Calculation of formation energy and lattice parameter c for crystals of space group P6_3mc that contain gold

The formation energy and lattice parameter c of 10 crystals of space group P6_3mc that contain gold were obtained from PET-OMat-S calculations performed with UPET 0.3.1 and are collected in the table.

| crystal | formation energy (eV/atom) | c (Å) |
|---|---|---|
| ScAlAu | -0.75 | 6.412 |
| YAuSn | -0.85 | 7.465 |
| LaAuSn | -0.88 | 7.883 |
| ScAuGe | -0.73 | 6.906 |
| YAuGe | -0.85 | 7.378 |
| CaAuSb | -0.82 | 7.977 |
| LuAuGe | -0.78 | 7.145 |
| ScAuC | 0.08 | 7.346 |
| ScGaAu | -0.74 | 6.562 |
| LaAuGe | -0.90 | 8.095 |

- A tendency is observed for the lattice parameter c to be smaller where the formation energy is higher.
- A departure from this tendency is seen for ScAuC and ScAlAu. Although the formation energy of ScAuC (0.08 eV/atom) is higher than that of ScAlAu (-0.75 eV/atom), its lattice parameter c is larger, at 7.346 Å against 6.412 Å.
- When the crystals are divided according to whether they contain scandium, mean lattice parameters c of 6.806 Å (for the 4 that do) and 7.657 Å (for the others) are found.
- The largest lattice parameter c in the table is found for LaAuGe (8.095 Å), and the smallest for ScAlAu (6.412 Å).